**Point defects in crystals that contain oxygen, calculated maximum atomic spin moment and gap between filled and empty levels**

The table lists the maximum atomic spin moment and gap between filled and empty levels of 11 point defects in crystals that contain oxygen, calculated with HSE06 in VASP. Before these calculations, the structures had been relaxed with PBEsol.

| crystal | crystal structure | defect | max. spin moment of an atom (μB) | gap between filled and empty levels (eV) |
|---|---|---|---|---|
| Sr6HfO8 | Fm-3m | 12.5% Br | 0.026 | 0.53 |
| MgZnO2 | P4/mmm | Zn vacancy, cell of 31 atoms | 0.180 | 0.00 |
| SiO2 | P6_322 | 8.33% Sb | 0.256 | 1.79 |
| Al2SiO5 | Cmcm | Al-on-Si antisite, cell of 48 atoms | 0.268 | 0.72 |
| AlRhO3 | P6_3/mmc | 16.7% N | 0.536 | 0.72 |
| La2O3 | P-3m1 | N-doped, +1.5% biaxial strain in the (0001) plane, cell of 30 atoms | 0.559 | 2.07 |
| BaSrTi2O6 | R3m | 16.7% N | 0.566 | 0.38 |
| ZrHfO4 | C2/m | Zr vacancy, cell of 35 atoms | 0.648 | 0.92 |
| LuScTa2O8 | P2 | W-doped, cell of 24 atoms | 0.756 | 1.61 |
| SrTiO3 | I4/mcm | Re-doped, cell of 40 atoms | 1.635 | 0.00 |
| NaCrO2 | R-3m | F-doped, cell of 28 atoms | 3.156 | 0.91 |

The Zr vacancy in ZrHfO4 and F-doped NaCrO2 have nearly the same gap between filled and empty levels (0.92 eV and 0.91 eV) but clearly different maximum atomic spin moments: 0.648 μB and 3.156 μB. There is no clear relation between the gap between filled and empty levels and the maximum atomic spin moment of these crystals. For the 3 crystals that contain strontium, the gap between filled and empty levels averages 0.30 eV. For the remaining crystals it averages 1.09 eV.